Below, the densities of states near the Fermi level of 19 crystals that contain ruthenium are shown. These values were obtained from MS2 calculations in VASP. A separate method, PBE, was used earlier to relax the structures. The mean atomic mass was not calculated here. It is given by the chemical formula alone.

| crystal | mean atomic mass (u) | DOS within 0.2 eV of the Fermi level (states/eV per atom) |
|---|---|---|
| CaHfRu4Ge4 (C2/m) | 91.34 | 0.49 |
| HfRuN2 (P-6m2) | 76.89 | 0.63 |
| LaYRu4As4 (C2/m) | 93.18 | 0.39 |
| Sr2ZrRuO6 (I4/m) | 46.35 | 0.27 |
| Ni3RuSi4 (Pm) | 48.69 | 0.21 |
| Ru4WMo3 (P-6m2) | 109.50 | 0.88 |
| RuMo (P4/mmm) | 98.51 | 1.06 |
| RuSO (Cmmm) | 49.71 | 0.48 |
| RuWCN (Pmm2) | 77.73 | 0.55 |
| CoNiRuSi6 (I4mm) | 43.02 | 0.38 |
| Hf3Ru2N5 (Immm) | 80.76 | 0.20 |
| Nb2AgRu3 (R-3m) | 99.48 | 1.61 |
| CoRuSi4 (R-3m) | 45.39 | 0.32 |
| Ta3Nb2Ru5 (P2/m) | 123.40 | 0.59 |
| NbRu (P4/mmm) | 96.99 | 1.17 |
| Ru2B3 (P6_3/mmc) | 46.91 | 0.19 |
| Zr2RuN3 (P-3m1) | 54.26 | 0.32 |
| LaYRu4P4 (C2/m) | 75.60 | 0.37 |
| TiRuPb2O6 (P4/mmm) | 65.93 | 0.42 |

At the top of the range in density of states near the Fermi level stands Nb2AgRu3, with 1.61 states/eV per atom. At the bottom stands Ru2B3, with 0.19 states/eV per atom. When the crystals are compared, a higher density of states near the Fermi level is usually matched by a higher mean atomic mass. Against this tendency, the mean atomic mass of RuSO (49.71 u) is lower than that of Hf3Ru2N5 (80.76 u), although RuSO has a higher density of states near the Fermi level (0.48 states/eV per atom against 0.20 states/eV per atom). The tendency is likewise broken by HfRuN2 and LaYRu4As4. For HfRuN2, a density of states near the Fermi level of 0.63 states/eV per atom is obtained. For LaYRu4As4, 0.39 states/eV per atom is obtained. So HfRuN2 has the higher density of states near the Fermi level. Its mean atomic mass of 76.89 u is still lower than that of LaYRu4As4 (93.18 u). The crystals that contain niobium number 3. A mean density of states near the Fermi level of 1.12 states/eV per atom is found for them, against 0.45 states/eV per atom for the rest.